**Crystals that contain gallium: density and volume per atom**

The table below lists the density and volume per atom of 15 crystals that contain gallium, as calculated with MACE-MPA-0+D3(BJ) in MACE. The mean atomic mass given in the table is not a result of the calculations but follows directly from the formula.

| crystal | structure | density (g/cm³) | volume per atom (Å³) | mean atomic mass (u) |
|---|---|---|---|---|
| Ga2InSb3 | P3m1 | 5.6 | 30.623 | 103.3 |
| AlGaIn2Sb4 | Fmm2 | 5.3 | 31.559 | 101.7 |
| GaInSe2 | P-3m1 | 5.2 | 27.546 | 85.6 |
| GaAgBr4 | Cmcm | 4.1 | 33.663 | 82.9 |
| Al2Ga3As5 | R3m | 4.6 | 22.813 | 63.8 |
| Ga2SeS | P6_3mc | 4.4 | 23.629 | 62.6 |
| RbHf2GaO6 | P4/mmm | 6.9 | 14.618 | 60.8 |
| Ga5AsP4 | Cm | 4.4 | 20.728 | 54.7 |
| Ga2PN | P3m1 | 4.9 | 15.496 | 46.1 |
| AlGa6InN8 | P-42m | 5.9 | 11.748 | 42.0 |
| Sc4AlGaIn2N8 | Cm | 5.8 | 10.996 | 38.6 |
| YAlGaN3 | Cm | 4.9 | 12.745 | 37.9 |
| CaGa4O7 | C2/c | 4.3 | 13.763 | 35.9 |
| GaAl3N4 | Pm | 4.0 | 10.694 | 25.8 |
| Al3GaO6 | R32 | 4.6 | 8.878 | 24.7 |

Within this set, the largest volume per atom belongs to GaAgBr4 (33.663 Å³), while the smallest volume per atom is found for Al3GaO6 (8.878 Å³). As a rule, though with some exceptions, the crystals with a higher mean atomic mass are also those with a larger volume per atom.

Ga2InSb3 departs from this trend. Its mean atomic mass is higher than that of GaAgBr4 (103.3 u against 82.9 u), yet its volume per atom is smaller (30.623 Å³ against 33.663 Å³). Of the crystals in the table, 5 contain nitrogen. Their mean volume per atom is 12.336 Å³, while that of the remaining crystals is 22.782 Å³.